Outward shift of the neighbours and maximum shift of a host atom computed for a set of point defects in crystals that contain indium

We calculated outward shift of the neighbours and maximum shift of a host atom for 9 point defects in crystals that contain indium. All values come from PBEsol calculations carried out in GPAW.

| crystal | crystal structure | defect | mean outward shift of neighbours (Å) | max. shift of a host atom (Å) |
|---|---|---|---|---|
| AlGa2InSb4 | R3m | Ga vacancy (site 2 of 2), cell of 31 atoms | -0.30 | 0.44 |
| InCuSe2 | I-42d | Cu vacancy, cell of 31 atoms | -0.11 | 0.12 |
| In3Sb2P | Imm2 | P-on-Sb antisite, cell of 30 atoms | -0.20 | 0.22 |
| AlIn2As3 | P3m1 | As-on-In antisite (site 2 of 2), cell of 24 atoms | -0.01 | 0.02 |
| GaInTeSe | – | Se-on-Te antisite, sheet, cell of 36 atoms | -0.03 | 0.05 |
| AlInP2 | P-4m2 | In-on-Al antisite, cell of 32 atoms | 0.14 | 0.14 |
| GaInAu | half-Heusler | Ga-on-In antisite, cell of 24 atoms | -0.10 | 0.10 |
| Ga2InAu2 | P6_3/mmc | In vacancy, cell of 29 atoms | -0.01 | 0.07 |
| AlInTeC | R3m | C vacancy, cell of 27 atoms | -0.74 | 0.74 |

Among these crystals, the In-on-Al antisite in AlInP2 has the largest outward shift of the neighbours, 0.14 Å, and the C vacancy in AlInTeC has the smallest, -0.74 Å. There is a general tendency for a larger maximum shift of a host atom to go with a smaller outward shift of the neighbours. The comparison of the In-on-Al antisite in AlInP2 with the Se-on-Te antisite in GaInTeSe runs against the tendency: the maximum shift of a host atom of the In-on-Al antisite in AlInP2 is larger (0.14 Å against 0.05 Å), whereas its outward shift of the neighbours is larger (0.14 Å against -0.03 Å).